### Computed defect formation energy and density of states near the Fermi level across point defects in crystals that contain lutetium

The table below lists the defect formation energy and density of states near the Fermi level of 9 point defects in crystals that contain lutetium, calculated with PBEsol in GPAW 26.7.0.

```
crystal	crystal structure	defect	defect formation energy (eV)	DOS within 0.4 eV of the Fermi level (states/eV per atom)
LuAlNiRe	F-43m	Al vacancy, cell of 31 atoms	4.8	0.917
LuMg6Sc	P-6m2	Mg vacancy (site 1 of 2), cell of 23 atoms	1.5	0.812
LaLu2Ga4In5	Pmm2	In vacancy (site 2 of 5), cell of 23 atoms	1.0	0.449
LuCu5	I-4m2	Lu vacancy, −2% biaxial strain in the (001) plane, cell of 23 atoms	2.4	0.435
LuInAu2	Heusler	Lu vacancy, cell of 31 atoms	3.0	0.396
LuGa3	Cu3Au type	Ga-on-Lu antisite, cell of 32 atoms	0.7	0.345
LuH2	I4/mmm	H vacancy, −2% biaxial strain in the (001) plane, cell of 23 atoms	1.4	0.232
Lu2AgIrBi2	R3m	Ir vacancy, cell of 23 atoms	1.3	0.224
LuZnCuAs2	P3m1	Zn vacancy, cell of 29 atoms	0.6	0.199
```

Of all entries, the Al vacancy in LuAlNiRe has the highest density of states near the Fermi level at 0.917 states/eV per atom, while the Zn vacancy in LuZnCuAs2 has the lowest at 0.199 states/eV per atom. Crystals with a higher defect formation energy mostly have a higher density of states near the Fermi level as well, though not in every case. One exception: the Lu vacancy in LuInAu2 has the higher defect formation energy (3.0 eV against 1.5 eV for the Mg vacancy in LuMg6Sc), yet its density of states near the Fermi level (0.396 states/eV per atom) is lower than that of the Mg vacancy in LuMg6Sc (0.812 states/eV per atom). For these neutral defects, the energies assume exchange of atoms with the pure elements.